### Electronic permittivity and static permittivity for a set of crystals that contain silver

This table gives calculated values of electronic permittivity and static permittivity for 11 crystals that contain silver. The calculations were done with PBE in Quantum ESPRESSO 7.5. Bear in mind that the mean atomic mass needs no calculation of this kind, since it comes straight from the formula.

| crystal | structure | mean atomic mass (u) | electronic relative permittivity | static relative permittivity |
|---|---|---|---|---|
| AgBr | rock salt | 93.9 | 5.9 | 16.8 |
| AgI | zinc blende | 117.4 | 5.1 | 7.5 |
| YAgO2 | P6_3/mmc | 57.2 | 4.9 | 11.0 |
| LiAgF2 | P6_3/mmc | 38.2 | 3.4 | 16.2 |
| NaAgCl2 | R-3m | 50.4 | 3.4 | 10.5 |
| AgNO3 | R3m | 34.0 | 3.3 | 10.8 |
| NaAg3Cl4 | P-43m | 61.1 | 3.2 | 6.1 |
| CsKGaAgF6 | F-43m | 46.4 | 2.5 | 19.1 |
| KLi2AgF4 | I-4 | 29.6 | 2.3 | 9.0 |
| AgBF4 | Cmcm | 32.4 | 2.1 | 6.1 |
| KAgSiF6 | F-43m | 32.1 | 2.0 | 7.0 |

Of the crystals in the table, AgBr has the highest electronic permittivity, at 5.9, and KAgSiF6 has the lowest, at 2.0. Broadly speaking, where the mean atomic mass is higher, the electronic permittivity is higher as well. Not every pair follows this. The electronic permittivity of NaAg3Cl4 (3.2) is lower than that of LiAgF2 (3.4), even though NaAg3Cl4 has a higher mean atomic mass, 61.1 u against 38.2 u. Splitting the table in two is useful here: the 5 crystals that contain fluorine average 2.5 in electronic permittivity, and the others average 4.3.